# A table of computed mean nearest-neighbour distance and surface energy for films that contain aluminium

The table lists 12 films that contain aluminium with their mean nearest-neighbour distance and surface energy. We calculated these values with MACE-MPA-0, using MACE.

```
crystal	crystal structure	film	mean nearest-neighbour distance (Å)	surface energy (J/m²)
ScAlAg2(110)	Heusler	9.2 Å	2.8531	1.09
AlGaIn2Sb4(11-20)	R3m	11.4 Å	2.7296	0.42
AlCu2Au(110)	Pmmm	6.6 Å	2.5954	0.84
TiAl3Cu(11-20)	P3m1	8.3 Å	2.5479	1.22
Al5CoRu4(110)	P4/mmm	8.3 Å	2.5457	2.22
Al2CoCuRu2(100)	Cmmm	8.2 Å	2.5272	2.17
AlFeMo(100)	I4mm	5.7 Å	2.4808	2.46
AlNi(110)	CsCl type	16.4 Å	2.4791	1.57
AlCoNi(110)	half-Heusler	5.8 Å	2.3426	1.44
AlP(10-10)	wurtzite	6.7 Å	2.3060	0.74
ScAlO3(11-20)	R3c	10.1 Å	1.9010	1.42
AlBN2(11-20)	P3m1	7.1 Å	1.6277	0.48
```

Among these crystals, the mean nearest-neighbour distance is largest for ScAlAg2(110) (2.8531 Å). It is smallest for AlBN2(11-20) (1.6277 Å). Knowing the surface energy of a crystal here does not indicate its mean nearest-neighbour distance in any clear way.